**Calculated density, mean nearest-neighbour distance and effective hole mass of crystals that contain caesium**

Values of density, mean nearest-neighbour distance and effective hole mass for 10 crystals that contain caesium are given below. They were calculated with ABINIT 10.8.3 at the PBEsol level.

```
crystal            structure  density (g/cm³)  mean nearest-neighbour distance (Å)  hole mass (mₑ)
CsLiSnN2               P-4m2            5.001                                 2.30           1.513
CsRb3Se6                  Cm            4.298                                 2.82           1.498
CsRbSe3               Cmc2_1            4.377                                 2.83           1.391
Cs3RbSe6                  Cm            4.489                                 2.84           1.519
CsGeBr3     cubic perovskite            4.454                                 2.98           0.038
Cs3BiSbBr9              P3m1            4.573                                 3.01           1.050
CsPbCl3     cubic perovskite            4.182                                 3.04           0.178
CsPbBr3     cubic perovskite            4.765                                 3.18           0.136
CsPbI3      cubic perovskite            4.870                                 3.39           0.114
CsAu               CsCl type            7.539                                 3.61           0.142
```

A larger mean nearest-neighbour distance tends to go with a smaller effective hole mass. This is a tendency, not a strict rule. The tendency does not hold for CsAu and CsGeBr3. Here CsAu has the larger mean nearest-neighbour distance, 3.61 Å against 2.98 Å, but a larger effective hole mass, 0.142 mₑ against 0.038 mₑ. Cs3RbSe6 has the largest effective hole mass in the table, at 1.519 mₑ. CsGeBr3 has the smallest, at 0.038 mₑ. Mean effective hole mass: 1.469 mₑ for the 3 crystals that contain selenium, 0.453 mₑ for the rest.